### Calculated effective hole mass, effective electron mass and minimum direct gap of crystals that contain tin

I calculated the effective hole mass, effective electron mass and minimum direct gap of 6 crystals that contain tin with vdW-DF, using SIESTA 5.4.2, and put the results in the table below. Before these calculations, the geometries had already been relaxed with PBE+D3(BJ). The mean atomic mass in the table is taken from the formula and is not a calculation result.

```
crystal   structure  hole mass (mₑ)  mean atomic mass (u)  electron mass (mₑ)  minimum direct gap (eV)
CdSn5O6          Cm           1.155                  66.8               0.449                     1.33
ZrSnSeS3       P3m1           0.319                  64.2               0.450                     1.29
ZnSn5O6          Cm           0.774                  62.9               0.332                     1.42
ZnSn5O6        Pmm2           1.002                  62.9               0.437                     1.60
MgSn5O6          Cm           0.913                  59.5               0.334                     1.42
MgSn3O4        Amm2           0.937                  55.6               0.320                     2.11
```

The minimum direct gap and the effective electron mass run against each other fairly well: a larger minimum direct gap mostly means a smaller effective electron mass, with some exceptions. One case that doesn't fit is ZnSn5O6 (Pmm2) compared with ZnSn5O6 (Cm). The minimum direct gap of ZnSn5O6 (Pmm2) is 1.60 eV and that of ZnSn5O6 (Cm) is 1.42 eV, but the effective electron mass of ZnSn5O6 (Pmm2) (0.437 mₑ) is larger than the 0.332 mₑ of ZnSn5O6 (Cm). The minimum direct gap ranges from 1.29 eV for ZrSnSeS3 up to 2.11 eV for MgSn3O4.